## A table of minimum direct gaps for crystals that contain hafnium

We calculated the minimum direct gaps of 6 crystals that contain hafnium with RPBE, using GPAW. The results are shown in the table below. The atomic positions and cell shapes come from an earlier relaxation with PBE. The mean atomic mass in the table comes from the formula of each crystal, not from the calculations.

```
crystal           mean atomic mass (u)  minimum direct gap (eV)
ZrHfO4 (Pmmn)                     55.6                    4.261
Zr3HfO8 (I-42m)                   48.3                    4.096
HfO2 (I4_1/amd)                   70.2                    4.737
SrHfAl2O6 (R32)                   41.6                    3.764
HfTiPb2O6 (Amm2)                  73.7                    2.366
CaHfSO2 (P4/mmm)                  56.5                    2.733
```

The minimum direct gap and the mean atomic mass show no clear connection in these results. The minimum direct gap spans a range from 2.366 eV for HfTiPb2O6 up to 4.737 eV for HfO2. These are the smallest and largest values in the table.